The following 8 crystals of four elements were calculated with SCAN in VASP, and the table reports their density, band gap and volume per atom.

<table>
<tr><th>crystal</th><th>structure</th><th>density (g/cm³)</th><th>band gap (eV)</th><th>volume per atom (Å³)</th></tr>
<tr><td>Ca2SnPBr3</td><td>P4/mmm</td><td>3.80</td><td>0.00</td><td>29.34</td></tr>
<tr><td>LaFeAsO</td><td>P4/nmm</td><td>6.98</td><td>0.00</td><td>16.98</td></tr>
<tr><td>BaSrZr2O6</td><td>Amm2</td><td>5.75</td><td>3.80</td><td>14.53</td></tr>
<tr><td>KScZr2O6</td><td>Amm2</td><td>4.29</td><td>3.91</td><td>14.04</td></tr>
<tr><td>AlGa3In2N6</td><td>Cm</td><td>6.08</td><td>1.35</td><td>12.50</td></tr>
<tr><td>ZrHf2NbO8</td><td>Pmm2</td><td>8.51</td><td>0.00</td><td>10.88</td></tr>
<tr><td>TiNbRuN3</td><td>P3m1</td><td>7.74</td><td>0.00</td><td>10.15</td></tr>
<tr><td>TiVMoN3</td><td>P3m1</td><td>7.01</td><td>0.00</td><td>9.35</td></tr>
</table>

The volumes per atom range from 9.35 Å³ for TiVMoN3 to 29.34 Å³ for Ca2SnPBr3. Crystals with a higher density tend to have a smaller volume per atom, although the trend is not without exceptions. One departure concerns LaFeAsO and KScZr2O6. The density is 6.98 g/cm³ for LaFeAsO and 4.29 g/cm³ for KScZr2O6, while the volume per atom is 16.98 Å³ and 14.04 Å³ respectively, so the volume per atom of LaFeAsO is larger despite the higher density. In LaFeAsO, each atom takes up more volume than in KScZr2O6, yet LaFeAsO is the denser crystal. The reason is the mean atomic mass, 71.42 u compared with 36.25 u, because density is obtained by dividing the mean atomic mass by the volume per atom. A further exception is ZrHf2NbO8 compared with TiVMoN3: the density of ZrHf2NbO8 is higher (8.51 g/cm³ against 7.01 g/cm³), yet its volume per atom is larger (10.88 Å³ against 9.35 Å³). The atoms of ZrHf2NbO8 are on average heavier than those of TiVMoN3 (55.76 u against 39.46 u). This outweighs the larger volume per atom of ZrHf2NbO8 and makes it the denser crystal, since density is the mean atomic mass divided by the volume per atom.